A look at maximum shift of a host atom and outward shift of the neighbours in point defects in crystals that contain tantalum

None of the values below were measured. The maximum shift of a host atom and outward shift of the neighbours of these 9 point defects in crystals that contain tantalum were calculated with EAM in LAMMPS 22 Jul 2025.

```
crystal,crystal structure,defect,max. shift of a host atom (Å),mean outward shift of neighbours (Å)
TaAl3,I4/mmm,"Ta vacancy, cell of 35 atoms",0.72,-0.128
Ta4WMo5,P4/mmm,"Mo vacancy (site 1 of 3), cell of 39 atoms",0.10,-0.097
TaWMo2,Heusler,"Mo vacancy, cell of 31 atoms",0.07,-0.069
TaMo,Cmmm,"Ta vacancy, cell of 31 atoms",0.07,-0.059
TaCo6Mo,P4/mmm,"Mo vacancy, cell of 31 atoms",0.09,-0.053
Ta2Al5Ag,P4/mmm,"Ta-on-Al antisite (next to 8 Al and 4 Ta), cell of 32 atoms",0.16,-0.016
TaMo3,R-3m,"Ta-on-Mo antisite, cell of 32 atoms",0.02,0.000
TaW2,Fmmm,"Ta-on-W antisite, cell of 36 atoms",0.03,0.011
TaFe2,cubic Laves,"Ta-on-Fe antisite, cell of 24 atoms",0.06,0.055
```

The Ta vacancy in TaAl3 tops the list for maximum shift of a host atom with 0.72 Å, while the Ta-on-Mo antisite in TaMo3 comes last with 0.02 Å. Where the outward shift of the neighbours is larger, the maximum shift of a host atom is mostly smaller. Not every pair fits. With an outward shift of the neighbours of -0.016 Å, the Ta-on-Al antisite in Ta2Al5Ag is ahead of the Mo vacancy in TaWMo2 at -0.069 Å, but its maximum shift of a host atom of 0.16 Å is larger than the 0.07 Å of the Mo vacancy in TaWMo2. Likewise, the outward shift of the neighbours of the Ta-on-Fe antisite in TaFe2 is larger than that of the Ta-on-Mo antisite in TaMo3, 0.055 Å compared with 0.000 Å, and still its maximum shift of a host atom is larger: 0.06 Å for the Ta-on-Fe antisite in TaFe2, 0.02 Å for the Ta-on-Mo antisite in TaMo3.